The table lists the density of states near the Fermi level and Fermi velocity of 9 crystals of two elements. All values were calculated with revPBE in PySCF 2.15.1. Relaxed structures were taken from prior r2SCAN calculations.

```
crystal  structure  DOS within 0.2 eV of the Fermi level (states/eV per atom)  mean Fermi velocity (×10⁵ m/s)
TaSi2       I4/mmm                                                        0.3                            7.71
CdTe     rock salt                                                        0.4                            5.38
FeO      rock salt                                                        0.6                            3.13
V2H           C222                                                        0.7                            3.38
NbRh     NiAs type                                                        0.8                            4.28
V2O           C222                                                        0.9                            1.88
NbPt     NiAs type                                                        1.0                            3.52
V2Cl          C222                                                        1.0                            2.31
CoO      rock salt                                                        1.9                            0.99
```

The highest Fermi velocity in the table belonged to TaSi2 (7.71 ×10⁵ m/s), the lowest to CoO (0.99 ×10⁵ m/s). Where the density of states near the Fermi level was higher, the Fermi velocity was mostly lower. An example that did not follow was NbRh against FeO. The density of states near the Fermi level was 0.8 states/eV per atom for NbRh and 0.6 states/eV per atom for FeO, yet the Fermi velocity of NbRh (4.28 ×10⁵ m/s) was higher than that of FeO (3.13 ×10⁵ m/s).